# Computed mean nearest-neighbour distances for crystals that contain hafnium

The table lists the calculated mean nearest-neighbour distances of 12 crystals that contain hafnium, obtained with LDA in ABINIT. The mean atomic mass is not computed but derived from the chemical formula.

```
crystal,mean atomic mass (u),mean nearest-neighbour distance (Å)
SrHfO3 (cubic perovskite),63,2.192
HfO2 (P4_2/nmc),70,2.038
Hf2TiN3 (P-3m1),74,2.171
Hf3PbB (Pm-3m),151,2.445
Hf3SiO8 (Immm),58,1.888
HfPd2 (I4/mmm),130,2.735
HfSO (P2_13),76,2.202
Hf3TiO8 (Pmm2),59,1.994
Hf3TiO8 (Cmmm),59,1.991
HfAlAu2 (Heusler),150,2.801
ZrHfC2 (P-6m2),73,2.292
ZrHfO4 (I4_1/a),56,2.041
```

As a tendency, a higher mean atomic mass is found together with a larger mean nearest-neighbour distance. One exception is ZrHfO4, whose mean nearest-neighbour distance (2.041 Å) is larger than that of Hf3TiO8 (Cmmm) (1.991 Å) while its mean atomic mass (56 u) is lower than that of Hf3TiO8 (Cmmm) (59 u).